Crystals of three elements and their Fermi velocity and volume per atom

For 7 crystals of three elements, the table gives the Fermi velocity and volume per atom. The calculations used SCAN as implemented in VASP.

| crystal | mean Fermi velocity (×10⁵ m/s) | volume per atom (Å³) |
|---|---|---|
| Li2MgPb (Heusler) | 9.14 | 19.094 |
| Al2TeS (P4/mmm) | 8.69 | 21.321 |
| LiZrPt2 (Heusler) | 8.67 | 15.865 |
| VWSi2 (Pmmm) | 5.34 | 13.399 |
| TaCuIr2 (P4/mmm) | 5.27 | 13.934 |
| VWC2 (P-4m2) | 3.87 | 12.018 |
| NiRu2Mo (P-6m2) | 3.31 | 13.183 |

The Fermi velocity and the volume per atom tend to rise together. For Li2MgPb and Al2TeS the order is not as expected. Li2MgPb has a higher Fermi velocity (9.14 ×10⁵ m/s against 8.69 ×10⁵ m/s) and a smaller volume per atom (19.094 Å³ against 21.321 Å³). Al2TeS and LiZrPt2 are close in Fermi velocity (8.69 ×10⁵ m/s, 8.67 ×10⁵ m/s) but not in volume per atom (21.321 Å³, 15.865 Å³).